Gadolinium-doped crystals: maximum atomic spin moment and distance to the site's neighbours

The maximum atomic spin moment and distance to the site's neighbours shown below were computed for 8 gadolinium-doped crystals using PBEsol in the unnamed code.

```
crystal,crystal structure,defect,max. spin moment of an atom (μB),mean distance to neighbours (Å)
Ru,hcp,"Gd-doped, cell of 36 atoms",6.884,2.763
Ce2YO3,P-3m1,"Gd-doped, cell of 24 atoms",6.730,2.389
LaMnSi2,Cmcm,"Gd-doped, −1% biaxial strain in the (010) plane, cell of 32 atoms",6.969,3.136
LaCO,C2/m,"Gd-doped, cell of 24 atoms",6.858,2.316
ZrO2,P4_2/nmc,"Gd-doped, cell of 24 atoms",6.726,2.284
BaLaAlS4,P2_1/m,"Gd-doped, cell of 28 atoms",6.928,2.814
Nb,bcc,"Gd-doped, cell of 32 atoms",7.049,2.923
LaCo2Ge2,I4/mmm,"Gd-doped, cell of 25 atoms",6.976,3.182
```

A larger distance to the site's neighbours generally goes along with a larger maximum atomic spin moment in this set. An example of an exception is provided by Gd-doped Ce2YO3 and Gd-doped LaCO. The distance to the site's neighbours is larger for Gd-doped Ce2YO3 (2.389 Å) than for Gd-doped LaCO (2.316 Å), but the maximum atomic spin moment is smaller for Gd-doped Ce2YO3, at 6.730 μB against 6.858 μB. The 3 crystals that contain oxygen have a mean distance to the site's neighbours of 2.330 Å, compared with 2.964 Å for the rest.